### Survey of entropy at 298 K, linear thermal expansion coefficient at 300 K and density in crystals of space group P-43m that contain antimony

Calculations with PET-OMAD-S in UPET gave the entropy at 298 K, linear thermal expansion coefficient at 300 K and density of the 10 crystals of space group P-43m that contain antimony shown below.

| crystal | entropy at 298 K (J/(K·mol of atoms)) | linear thermal expansion at 300 K (×10⁻⁶/K) | density (g/cm³) |
|---|---|---|---|
| Ga4Sb3P | 36.2 | 6.74 | 5.4 |
| Ga4SbP3 | 29.9 | 5.83 | 4.7 |
| Y3ScPt4Sb4 | 37.9 | 9.27 | 9.6 |
| B4SbP3 | 13.3 | 3.49 | 4.1 |
| In4SbP3 | 35.3 | 6.47 | 5.1 |
| Lu3YNi4Sb4 | 36.6 | 11.97 | 9.2 |
| Ga3InSb4 | 40.6 | 6.22 | 5.6 |
| Al4Sb3P | 30.5 | 3.74 | 3.9 |
| In4Sb3As | 43.0 | 6.95 | 5.7 |
| Al4SbP3 | 24.7 | 3.34 | 3.0 |

In4Sb3As shows the highest entropy at 298 K of the set, 43.0 J/(K·mol of atoms), and B4SbP3 the lowest, 13.3 J/(K·mol of atoms). Where the entropy at 298 K is higher, the density is mostly higher too. Ga3InSb4 and Lu3YNi4Sb4 depart from this. Ga3InSb4 has the higher entropy at 298 K (40.6 J/(K·mol of atoms) against 36.6 J/(K·mol of atoms)), yet its density is lower (5.6 g/cm³ against 9.2 g/cm³). The series B4SbP3 13.3 J/(K·mol of atoms), Al4SbP3 24.7 J/(K·mol of atoms), Ga4SbP3 29.9 J/(K·mol of atoms), In4SbP3 35.3 J/(K·mol of atoms) shows a steady rise in entropy at 298 K down the group. Ga4Sb3P and Lu3YNi4Sb4 are close in entropy at 298 K, at 36.2 J/(K·mol of atoms) and 36.6 J/(K·mol of atoms), yet well apart in density, at 5.4 g/cm³ and 9.2 g/cm³. Averaged over the 6 crystals that contain phosphorus, the entropy at 298 K is 28.3 J/(K·mol of atoms). The remaining crystals average 39.5 J/(K·mol of atoms).